Volume per atom and elastic constant C13 of crystals of space group P6mm

UPET was used with PET-OMat-S for all entries. The table holds volume per atom and elastic constant C13. It covers 7 crystals of space group P6mm.

| crystal | volume per atom (Å³) | C13 (GPa) |
|---|---|---|
| VCo6Si3Ge3 | 12.27 | 106.50 |
| Sr2Zn5Ag5 | 20.83 | 44.10 |
| HfCo6SiGe5 | 13.00 | 96.23 |
| ZrCo6SiGe5 | 13.08 | 93.90 |
| YTa3Mn3Ge6 | 16.79 | 78.18 |
| YV3Mn3Ge6 | 15.04 | 70.12 |
| TiCo6Si3Ge3 | 12.37 | 104.82 |

Sr2Zn5Ag5 has the largest volume per atom in the table, at 20.83 Å³. VCo6Si3Ge3 has the smallest, at 12.27 Å³. A larger volume per atom mostly goes with a lower elastic constant C13. The link is not strict. YTa3Mn3Ge6 and YV3Mn3Ge6 break this trend. YTa3Mn3Ge6 has the larger volume per atom of the two, 16.79 Å³ against 15.04 Å³. Yet its elastic constant C13 is higher: 78.18 GPa against 70.12 GPa. 4 of the crystals contain silicon. Their mean volume per atom is 12.68 Å³. For the others it is 17.55 Å³.

These calculations do not show whether every crystal here can be made. Some exist only on paper.